This page collects calculated values of density, bulk modulus and shear modulus for 15 crystals that contain silicon. All calculations were carried out in UPET 0.3.1 with PET-OMat-S.

```
crystal        structure  density (g/cm³)  bulk modulus (GPa)  shear modulus (GPa)
Pt4SiGe             C2/m            14.86              186.75                 54.8
NbW3Si7Ge             Cm             8.93              196.50                147.0
Hf2SiN4               Cc             8.84              157.99                 77.0
VNiSiGe           Pmn2_1             6.71              154.78                 42.5
HfTiNb2Si4            Pm             6.92              167.11                105.0
Co2Ni2SiGe3           P1             7.64              152.76                 63.9
Si5Ge3PbC3            Pm             5.02               72.00                 38.7
LiFe6SiGe3           R3m             7.03              130.65                 62.2
CoIr3Si4              Pm            11.25              205.79                 94.0
Zr2HfTiSi4Ge4         C2             6.65              117.80                 81.9
CoNiRu2Si8          P2/m             5.31              156.79                 34.2
ScCdSi             P-6m2             5.30               71.93                 23.9
Si7C               P-43m             2.47              102.30                 65.3
Si2GeSn5              Cm             4.90               43.75                 27.7
CoPt3Si4          Cmc2_1            10.88              178.07                 75.6
```

Crystals with a higher bulk modulus tend to have a higher density as well, although the trend is not without exceptions. CoNiRu2Si8 and LiFe6SiGe3 run counter to this tendency. CoNiRu2Si8 has the higher bulk modulus of the two, 156.79 GPa against 130.65 GPa, but a lower density, 5.31 g/cm³ against 7.03 g/cm³. Calculations of this kind do not show whether all of these crystals can be made, and some of them exist only on paper.